Listed below are 17 crystals of space group P-3m1 that contain palladium with their minimum optical phonon frequency and density, as computed with PBEsol in VASP.

```
crystal,min. optical phonon at Γ (cm⁻¹),density (g/cm³)
Al3Pd2,147.07,6.2
CoPdSn2,142.12,9.3
Au3Pd4Sn2,43.33,11.7
Mg3Pd2,113.80,5.1
Al2CuPd,142.67,5.9
PdPtTe2,56.86,10.9
Ni2Pd,100.31,10.3
Na2PdC2,87.27,3.3
NiPd,68.92,10.8
Co2Pd,98.67,10.4
AgAuPd2Sn2,36.51,11.9
AgPdSn2,91.64,8.9
MnPdTe2,77.48,8.2
CuPdSn2,118.97,8.9
InAuPd2,67.31,13.0
PdPt2,72.36,18.5
NiPdSn2,135.57,9.2
```

The minimum optical phonon frequency ranges from 36.51 cm⁻¹ for AgAuPd2Sn2 to 147.07 cm⁻¹ for Al3Pd2. The minimum optical phonon frequency tends to fall as the density rises across the table. Although CoPdSn2 has a higher density than Na2PdC2 (9.3 g/cm³ and 3.3 g/cm³), its minimum optical phonon frequency of 142.12 cm⁻¹ is higher than the 87.27 cm⁻¹ of Na2PdC2. For the 3 crystals that contain gold, the minimum optical phonon frequency averages 49.05 cm⁻¹. The remaining crystals average 103.84 cm⁻¹.